### Lattice parameter a and minimum optical phonon frequency in a set of crystals with the antifluorite structure

Here are 18 crystals with the antifluorite structure. The columns show lattice parameter a and minimum optical phonon frequency. These are calculated values. The method is PET-MAD-S 1.6, and the program is UPET 0.3.1.

| crystal | a (Å) | min. optical phonon at Γ (cm⁻¹) |
|---|---|---|
| Mg2Sn | 6.7509 | 188 |
| Ag2Pb | 6.6874 | 72 |
| Al2Au | 6.0281 | 213 |
| Rb2S | 7.7559 | 80 |
| Cd2Pt | 6.3870 | 125 |
| Zn2Ge | 5.9741 | 135 |
| Al2Pd | 5.9167 | 233 |
| Mg2Sb | 6.8476 | 180 |
| Mg2Pd | 6.2870 | 181 |
| In2Pb | 7.3453 | 72 |
| Ga2Pt | 5.9484 | 158 |
| Li2Se | 5.9849 | 280 |
| Zn2Si | 5.8723 | 129 |
| Ga2Au | 6.0923 | 134 |
| Zn2Sn | 6.3454 | 113 |
| Al2Cu | 5.7617 | 255 |
| In2Ge | 6.8267 | 98 |
| Li2S | 5.6893 | 331 |

There is an inverse trend here. Where the lattice parameter a is larger, the minimum optical phonon frequency is mostly lower. Mg2Sn and Zn2Si break this trend. Mg2Sn has the larger lattice parameter a of the two, 6.7509 Å against 5.8723 Å. Yet its minimum optical phonon frequency is higher: 188 cm⁻¹ against 129 cm⁻¹.

Consider the crystals that contain aluminium. There are 3 of them. On average their minimum optical phonon frequency is 234 cm⁻¹, against 152 cm⁻¹ for the others. One element moves down its group in Zn2Si 129 cm⁻¹, Zn2Ge 135 cm⁻¹, Zn2Sn 113 cm⁻¹. The minimum optical phonon frequency rises at some steps and falls at others.